### Crystals that contain niobium and their calculated mean nearest-neighbour distance and density

The following table contains mean nearest-neighbour distance and density for 8 crystals that contain niobium. The values were calculated with MACE 0.3.16 at the MACE-MPA-0+D3(BJ) level.

| crystal | structure | mean nearest-neighbour distance (Å) | density (g/cm³) |
|---|---|---|---|
| Nb2PbBi2O9 | I4/mmm | 2.1271 | 8.196 |
| NbAsO4 | Pmn2_1 | 1.8640 | 4.247 |
| Li2TaNbO6 | Pmm2 | 1.9420 | 5.015 |
| Li2NbBiO6 | Amm2 | 1.9419 | 4.576 |
| La3NbO7 | Pnma | 2.1651 | 6.226 |
| Ba2YNbO6 | P4/mmm | 2.2349 | 5.937 |
| KNa2TaNb2O9 | Pm | 2.0685 | 5.129 |
| Nb2O5 | Pmmn | 1.8841 | 4.352 |

Among the crystals listed, Nb2PbBi2O9 has the highest density, at 8.196 g/cm³, and NbAsO4 the lowest, at 4.247 g/cm³. The mean nearest-neighbour distance is mostly larger where the density is higher. This tendency is not followed by Nb2PbBi2O9 and Ba2YNbO6. Although Nb2PbBi2O9 has the higher density (8.196 g/cm³ against 5.937 g/cm³), its mean nearest-neighbour distance is smaller (2.1271 Å against 2.2349 Å). Calculations of this kind do not show whether all of these crystals can be made. Some of them exist only on paper.